**Calculated values for crystals of three elements: elastic constant C11, density and volume per atom**

Each of the 10 crystals of three elements in the table has been treated with PBE in CP2K, and the elastic constant C11, density and volume per atom given there are the results of these calculations.

\begin{tabular}{lrrr}
\hline
crystal & C11 (GPa) & density (g/cm³) & volume per atom (Å³) \\
\hline
NbMoN2 (P-6m2) & 582.20 & 8.5 & 10.56 \\
HfSiC2 (P-4m2) & 325.36 & 7.3 & 13.06 \\
HfSiC2 (P3m1) & 280.48 & 7.3 & 13.09 \\
Ni2SeS (P-6m2) & 163.39 & 6.5 & 14.57 \\
In2CdO4 (spinel) & 160.67 & 6.6 & 14.70 \\
YGaN2 (R3m) & 176.11 & 5.1 & 15.27 \\
LiYS2 (R-3m) & 115.19 & 3.2 & 20.48 \\
AuPS4 (I-4) & 48.54 & 4.1 & 24.08 \\
ZnCdTe2 (R3m) & 64.69 & 5.4 & 33.04 \\
Rb2PtBr6 (Fm-3m) & 16.61 & 4.5 & 34.61 \\
\hline
\end{tabular}

Within this set, NbMoN2 shows the highest elastic constant C11 and Rb2PtBr6 the lowest. Broadly speaking, elastic constant C11 and volume per atom move in opposite directions: the crystals whose elastic constant C11 is higher mostly show a smaller volume per atom. A comparison of YGaN2 with Ni2SeS runs the other way. With 176.11 GPa against 163.39 GPa, the elastic constant C11 of YGaN2 is higher, while its volume per atom, 15.27 Å³ against 14.57 Å³, is larger.

Calculated with PBE, volumes are usually slightly above the measured values and densities slightly below them.